Properties of films that contain tungsten: surface energy and mean nearest-neighbour distance

For 7 films that contain tungsten, the surface energy and mean nearest-neighbour distance were computed with SevenNet-0 using SevenNet, and the results are given in the table.

```
crystal        crystal structure    film  surface energy (J/m²)  mean nearest-neighbour distance (Å)
Ta3WMo2(110)              P4/mmm   9.0 Å                   2.69                               2.7163
WMo2(001)                   Fmmm  20.0 Å                   2.48                               2.6859
Co3W(111)             Cu3Au type   6.2 Å                   2.81                               2.4875
WP(100)                     Pnma   8.6 Å                   1.74                               2.4413
WN(11-20)                WC type   7.2 Å                   1.09                               2.0953
TaW2N3(10-10)              P-62c   8.7 Å                   1.34                               2.0800
AlWN2(11-20)                P3m1   6.0 Å                   1.05                               1.9110
```

At 2.81 J/m², Co3W(111) has the highest surface energy in the table, and AlWN2(11-20), at 1.05 J/m², has the lowest. Across the table, the mean nearest-neighbour distance is usually larger where the surface energy is higher.

Compared with Ta3WMo2(110), Co3W(111) has a higher surface energy (2.81 J/m² versus 2.69 J/m²) but a smaller mean nearest-neighbour distance (2.4875 Å versus 2.7163 Å), contrary to the general pattern. The 3 crystals that contain nitrogen have a mean surface energy of 1.16 J/m², compared with 2.43 J/m² for the rest.